For 12 crystals of space group R-3m, I ran PET-OMat-S+D3(BJ) calculations in UPET 0.3.1 and collected the density, transverse speed of sound, volume per atom and elastic constant C33 in the table below.

| crystal | density (g/cm³) | transverse speed of sound (km/s) | volume per atom (Å³) | C33 (GPa) |
|---|---|---|---|---|
| Ba2PI | 4.53 | 1.792 | 39.630 | 38 |
| Cs4ZrHfBr12 | 4.53 | 1.137 | 35.810 | 24 |
| Mg2PI | 3.78 | 2.802 | 22.685 | 76 |
| GaP | 4.11 | 3.421 | 20.324 | 179 |
| Y2In3N5 | 7.36 | 3.476 | 13.365 | 280 |
| GaInCu2O4 | 6.24 | 2.438 | 12.500 | 384 |
| Y2Sc3N5 | 5.10 | 5.221 | 12.469 | 375 |
| AlInCu2O4 | 5.82 | 2.719 | 11.863 | 432 |
| LuTaO4 | 10.69 | 3.318 | 10.873 | 331 |
| TaVO4 | 8.24 | 3.811 | 9.943 | 334 |
| Ti3Si3N8 | 4.20 | 4.856 | 9.593 | 468 |
| Mg3ZnO4 | 4.42 | 4.835 | 9.497 | 337 |

The extremes of the transverse speed of sound are Y2Sc3N5 at 5.221 km/s and Cs4ZrHfBr12 at 1.137 km/s. The volume per atom and the transverse speed of sound tend to move in opposite directions in this table. An exception to this is GaP compared with AlInCu2O4. Its volume per atom is larger (20.324 Å³ against 11.863 Å³), and still its transverse speed of sound (3.421 km/s) is higher than that of AlInCu2O4 (2.719 km/s). Of these crystals, 3 contain nitrogen. Their mean transverse speed of sound is 4.518 km/s, while the others have a mean of 2.919 km/s.